**Crystals of space group R-3m: net spin moments per atom**

Here we collect the net spin moments per atom of 10 crystals of space group R-3m. The values come from calculations with r2SCAN, run in VASP. The geometries come from an earlier relaxation with PBE+U. The formula alone gives the mean atomic mass. No calculation is needed for it.

\begin{tabular}{lrr}
\hline
crystal & mean atomic mass (u) & net moment per atom (μB) \\
\hline
Sr2VTeO6 & 45 & 0.0 \\
Li2MgCr3O8 & 23 & 0.4 \\
K2V3TlF12 & 37 & 0.3 \\
Li3Cr4O8 & 24 & 0.7 \\
Ba5V4AgO15 & 50 & 0.0 \\
Cs2Mn3CoF12 & 40 & 0.6 \\
Mn3Cu2SbO8 & 39 & 0.9 \\
BaTa2V2O11 & 49 & 0.0 \\
RbLi6VO6 & 20 & 0.0 \\
KNa6VO6 & 23 & 0.0 \\
\hline
\end{tabular}

A mean net spin moment per atom of 0.0 μB holds for the 6 crystals that contain vanadium. The other crystals have a mean net spin moment per atom of 0.7 μB. We find no clear link between the mean atomic mass and the net spin moment per atom here.